For 9 platinum interstitials, we calculated the maximum shift of a host atom and defect formation energy with PBEsol, using VASP. The results are collected in the table below.

| crystal | crystal structure | defect | max. shift of a host atom (Å) | defect formation energy (eV) |
|---|---|---|---|---|
| Al4CuPt | P4/mmm | Pt interstitial, cell of 25 atoms | 2.81 | -2.25 |
| PdPtTe4 | P2/m | Pt interstitial, cell of 25 atoms | 2.48 | 0.25 |
| Pt2Si3 | P6_3/mmc | Pt interstitial, cell of 31 atoms | 0.83 | 0.86 |
| ZrPt4MoSi6 | Pm | Pt interstitial, cell of 25 atoms | 0.52 | 1.62 |
| Pt2Si | I4/mmm | Pt interstitial, cell of 25 atoms | 0.24 | 2.33 |
| Al3Pt2 | P-3m1 | Pt interstitial, cell of 31 atoms | 0.16 | 2.13 |
| TlPt5Si | P4/mmm | Pt interstitial, +2.25% biaxial strain in the (001) plane, cell of 29 atoms | 0.16 | 1.22 |
| PtTe | R-3m | Pt interstitial, cell of 29 atoms | 0.12 | 1.23 |
| In7Pt3 | Im-3m | Pt interstitial, cell of 41 atoms | 0.10 | 2.31 |

Of all the entries, the Pt interstitial in Al4CuPt reaches the largest maximum shift of a host atom (2.81 Å), while the Pt interstitial in In7Pt3 has the smallest maximum shift of a host atom (0.10 Å). As a rule, though not a strict one, the maximum shift of a host atom decreases as the defect formation energy increases. Compare the Pt interstitial in Pt2Si and the Pt interstitial in PtTe. The Pt interstitial in Pt2Si has the higher defect formation energy, 2.33 eV against 1.23 eV, yet the maximum shift of a host atom of the Pt interstitial in Pt2Si, at 0.24 Å, is larger than the 0.12 Å of the Pt interstitial in PtTe.

The energies below are for neutral defects, where atoms are exchanged with the pure elements.